The table below lists 12 crystals of three elements with their formation energy and density. All of these values come from SevenNet-0+D3(BJ) calculations run in SevenNet.

```json
[
  {"crystal": "Zr3HfO8", "structure": "P-42m", "formation energy (eV/atom)": -3.4587, "density (g/cm³)": 7.073},
  {"crystal": "YAlO3", "structure": "P3m1", "formation energy (eV/atom)": -3.0999, "density (g/cm³)": 4.663},
  {"crystal": "ZrSO", "structure": "P4/nmm", "formation energy (eV/atom)": -2.6055, "density (g/cm³)": 5.610},
  {"crystal": "SnSiO4", "structure": "Imm2", "formation energy (eV/atom)": -2.0517, "density (g/cm³)": 2.756},
  {"crystal": "Li2SnO3", "structure": "Cmc2_1", "formation energy (eV/atom)": -1.8945, "density (g/cm³)": 4.166},
  {"crystal": "Ca3SnO", "structure": "Pm-3m", "formation energy (eV/atom)": -1.7844, "density (g/cm³)": 3.885},
  {"crystal": "LiPO2", "structure": "P3m1", "formation energy (eV/atom)": -1.5923, "density (g/cm³)": 2.460},
  {"crystal": "ZnSnO3", "structure": "R3m", "formation energy (eV/atom)": -1.5141, "density (g/cm³)": 6.410},
  {"crystal": "InCuO2", "structure": "P6_3/mmc", "formation energy (eV/atom)": -1.1723, "density (g/cm³)": 6.281},
  {"crystal": "InBrO", "structure": "Fddd", "formation energy (eV/atom)": -1.0856, "density (g/cm³)": 6.532},
  {"crystal": "RbAuI3", "structure": "C2/m", "formation energy (eV/atom)": -0.9441, "density (g/cm³)": 5.569},
  {"crystal": "CuBS2", "structure": "I-42d", "formation energy (eV/atom)": -0.4645, "density (g/cm³)": 4.184}
]
```

Knowing the formation energy of a crystal here doesn't let you guess its density. There is no clear pattern between them. Of all the crystals here, Zr3HfO8 has the highest density, at 7.073 g/cm³, and LiPO2 has the lowest, at 2.460 g/cm³.